## Table of outward shift of the neighbours, gap between filled and empty levels and defect formation energy for point defects in crystals that contain yttrium

Table 1 lists the outward shift of the neighbours, gap between filled and empty levels and defect formation energy of 18 point defects in crystals that contain yttrium. I calculated all values with r2SCAN in the unnamed plane-wave code.

| crystal | crystal structure | defect | mean outward shift of neighbours (Å) | gap between filled and empty levels (eV) | defect formation energy (eV) |
|---|---|---|---|---|---|
| Y2ScAlO6 | R3 | Sc-on-Y antisite (site 2 of 2), cell of 40 atoms | -0.090 | 5.0 | 0.529 |
| Cs2LiYCl6 | Fm-3m | Cl vacancy, cell of 29 atoms | 0.062 | 1.0 | 4.793 |
| Y4Bi3Sb | Pm-3m | Sb-on-Bi antisite, cell of 32 atoms | -0.027 | 0.0 | -0.544 |
| YScGaN3 | P3m1 | Y-on-Ga antisite, cell of 24 atoms | 0.091 | 0.8 | -2.564 |
| YAlIn2O6 | R3 | In-on-Y antisite, cell of 40 atoms | -0.049 | 3.0 | 4.972 |
| YAlO3 | Imma | O vacancy (5-fold site), cell of 39 atoms | 0.004 | 2.1 | 7.029 |
| YPdBi | half-Heusler | Y-on-Bi antisite, cell of 24 atoms | -0.090 | 0.0 | 2.882 |
| YSc4InN6 | C2 | In-on-Sc antisite (site 1 of 4), cell of 36 atoms | 0.055 | 1.4 | 4.602 |
| YScSi2O7 | C2/m | O vacancy (site 5 of 5), cell of 43 atoms | -0.224 | 3.3 | 6.230 |
| Y2O3 | R-3c | O vacancy, cell of 29 atoms | 0.055 | 1.6 | 0.703 |
| LaYAl2O6 | R32 | Y-on-La antisite, cell of 40 atoms | -0.106 | 5.2 | -0.051 |
| Y3Sc2Al3O12 | Ia-3d | Sc-on-Al antisite, cell of 80 atoms | 0.176 | 5.1 | -0.351 |
| YScInN3 | P3m1 | Y-on-In antisite, cell of 24 atoms | 0.022 | 1.4 | -3.836 |
| LaYO3 | R32 | La-on-Y antisite, cell of 40 atoms | 0.099 | 4.4 | 0.494 |
| YGaO3 | R32 | Ga-on-Y antisite, cell of 40 atoms | -0.191 | 3.6 | 3.999 |
| Y3Al2GaIn2N8 | Cm | N vacancy (next to 2 Al, 1 Ga and 3 Y), cell of 31 atoms | 0.045 | 0.0 | 3.800 |
| Y2CS | R-3m | C vacancy, cell of 27 atoms | 0.138 | 0.0 | 1.243 |
| Y4Te4SeS | Imm2 | Y vacancy (next to 1 S and 2 Se), cell of 29 atoms | 0.208 | 0.0 | 5.554 |

The outward shift of the neighbours and the defect formation energy show no consistent relation across these crystals. The calculated defect formation energy is lowest for the Y-on-In antisite in YScInN3, with -3.836 eV, and highest for the O vacancy in YAlO3, with 7.029 eV. All defects are neutral, and their energies refer to atoms exchanged with the pure elements.